Using VASP with LDA, we calculated the electron affinity and ionisation energy of 9 films with (0001) faces. Here are the numbers. The geometries come from an earlier relaxation with PBEsol.

| crystal | crystal structure | film | electron affinity (eV) | ionisation energy (eV) |
|---|---|---|---|---|
| Y2O3(0001) | R-3c | 10.0 Å | 1.403 | 3.92 |
| Sc2O3(0001) | R-3c | 4.7 Å | 1.760 | 4.28 |
| LiNbO3(0001) | R-3 | 9.4 Å | 3.094 | 7.09 |
| Al2O3(0001) | P3_121 | 5.5 Å | 3.753 | 7.16 |
| GeSn(0001) | R-3m | 7.1 Å, H-capped | 4.623 | 4.70 |
| Rh2O3(0001) | R-3c | 6.9 Å | 4.980 | 5.21 |
| Al2S3(0001) | R-3c | 10.9 Å | 5.907 | 7.15 |
| Sn3N4(0001) | P6_3/m | 5.2 Å | 5.928 | 5.94 |
| GeO2(0001) | P3_221 | 5.7 Å | 6.435 | 8.44 |

The highest ionisation energy in the table belongs to GeO2(0001) (8.44 eV), and the lowest to Y2O3(0001) (3.92 eV). On the whole, the electron affinity goes up with the ionisation energy: where the ionisation energy is higher, the electron affinity is mostly larger too. One exception is Al2O3(0001) compared with Sn3N4(0001): Al2O3(0001) has the higher ionisation energy of the two (7.16 eV against 5.94 eV), yet its electron affinity is smaller (3.753 eV against 5.928 eV). We see this again when comparing LiNbO3(0001) with GeSn(0001). The ionisation energy is 7.09 eV for LiNbO3(0001) and 4.70 eV for GeSn(0001), and the electron affinity is 3.094 eV and 4.623 eV respectively, so LiNbO3(0001) combines the higher ionisation energy with the smaller electron affinity of the two.